UPET 0.3.1 was used to calculate mean nearest-neighbour distances at the PET-OMat-S level for 13 crystals of three elements, and the table reports the values obtained. The mean atomic mass follows from the chemical formula and is therefore not an output of the calculations.

```
crystal	structure	mean atomic mass (u)	mean nearest-neighbour distance (Å)
CaTiO3	Amm2	27.2	1.9733
Cs2NiF6	Fm-3m	48.7	2.1229
ZnHF	half-Heusler	28.5	2.1541
WMo2N3	P-3m1	69.6	2.1766
HfSnO4	R-3m	60.2	2.1937
Co4Si3Ge	P2_1	49.1	2.3166
Co3Ge2Se2	R-3m	68.6	2.3784
ZrCoP2	P4/nmm	53.0	2.4358
MnGa2Se4	I-42m	72.9	2.4739
MnGa2Co	P4/mmm	63.3	2.5302
HgSbS2	R-3m	96.6	2.8347
Cs2PbCl6	Fm-3m	76.2	2.8546
CsCdBr3	P6_3/mmc	97.0	3.0491
```

Crystals with a larger mean nearest-neighbour distance mostly have a higher mean atomic mass as well. Compare ZrCoP2 (mean nearest-neighbour distance 2.4358 Å, mean atomic mass 53.0 u) with WMo2N3 (mean nearest-neighbour distance 2.1766 Å, mean atomic mass 69.6 u). Here the crystal with the larger mean nearest-neighbour distance has the lower mean atomic mass.

The largest mean nearest-neighbour distance in the table belongs to CsCdBr3 (3.0491 Å), the smallest to CaTiO3 (1.9733 Å). ZnHF and HfSnO4 have nearly the same mean nearest-neighbour distance (2.1541 Å and 2.1937 Å) but clearly different mean atomic masses (28.5 u and 60.2 u).